Computed elastic constant C13, elastic constant C12 and elastic constant C33 for crystals of four elements

We calculated the elastic constant C13, elastic constant C12 and elastic constant C33 of 12 crystals of four elements with PET-OMat-S in UPET. The table collects the results. Not all of these crystals are necessarily accessible in practice. Some exist only on paper, and the calculations do not settle this.

```
crystal,structure,C13 (GPa),C12 (GPa),C33 (GPa)
Cs2MnNiI6,P-3m1,3.7,7,29
InTlSbN,P3m1,21.2,50,47
Mn2NiAuBi2,R3m,58.5,61,112
AlB2Sb2P,I-4m2,65.8,53,154
Ca2TiNiO6,P4/mmm,72.3,91,261
LaMnCoGe2,I-4m2,72.4,52,129
LaFe2BiO6,R-3,74.7,101,172
AgAu4PdSn2,R3m,79.1,95,122
CeFeIrP2,I-4m2,84.3,110,71
Y3Al2InN6,P31m,97.7,87,169
NbVWSi6,I4mm,98.4,154,369
Ni4CuAuSn2,R-3m,99.7,120,229
```

Crystals with a higher elastic constant C13 tend to have a higher elastic constant C12. One exception is Y3Al2InN6, whose elastic constant C13 (97.7 GPa) is higher than that of LaFe2BiO6 (74.7 GPa) while its elastic constant C12 (87 GPa) is lower than that of LaFe2BiO6 (101 GPa).

LaMnCoGe2 is a further exception: its elastic constant C13 is higher than that of Mn2NiAuBi2 (72.4 GPa vs. 58.5 GPa), yet its elastic constant C12 is lower than that of Mn2NiAuBi2 (52 GPa vs. 61 GPa). For the 3 crystals that contain manganese, the mean elastic constant C12 is 40 GPa, compared with 96 GPa for the rest.